Data on crystals that contain lutetium: formation energies

Calculations with PBE in VASP gave the formation energies listed here for 8 crystals that contain lutetium. No calculation is needed for the mean atomic mass, which follows from the formula.

```
crystal               formation energy (eV/atom)  mean atomic mass (u)
La2LuScO6 (Pm)                             -3.46                  59.4
Lu2Cr4Si3P2 (Ibam)                         -0.49                  64.0
Cs2LuTa2O8 (P4/mmm)                        -2.43                  71.6
Lu2BeP2S (P-6m2)                           -0.98                  75.5
LuMn4As2 (P4_2/mnm)                        -0.40                  77.8
Lu2Hf2Ni3As8 (P-4m2)                       -0.76                  98.8
Lu5Cr6In11 (Amm2)                           0.03                 111.4
Lu12Ni2Sn3 (I4/mmm)                        -0.41                 151.4
```

At 0.03 eV/atom, the formation energy of Lu5Cr6In11 is the highest in the table. The lowest is that of La2LuScO6, at -3.46 eV/atom. A higher mean atomic mass is, as a rule, accompanied by a higher formation energy. The tendency does not hold for Lu2BeP2S and Lu2Cr4Si3P2. Although the mean atomic mass of Lu2BeP2S, 75.5 u, is higher than that of Lu2Cr4Si3P2, 64.0 u, its formation energy of -0.98 eV/atom is lower than the -0.49 eV/atom of Lu2Cr4Si3P2.